The table below lists the shortest interatomic distance and density of 7 crystals of two elements, calculated with PBEsol in the unnamed plane-wave code.

```
crystal	shortest distance (Å)	density (g/cm³)
Cs3P (P6/mmm)	3.45	2.95
Cd3As2 (Pn-3m)	2.74	6.37
La3In (Cu3Au type)	3.51	7.21
Be12Mo (I4/mmm)	2.09	3.14
TaO2 (rutile)	2.01	10.12
AgF (zinc blende)	2.30	5.59
La3Tl (Cu3Au type)	3.52	8.38
```

In the present data, the density gives no reliable indication of the shortest interatomic distance.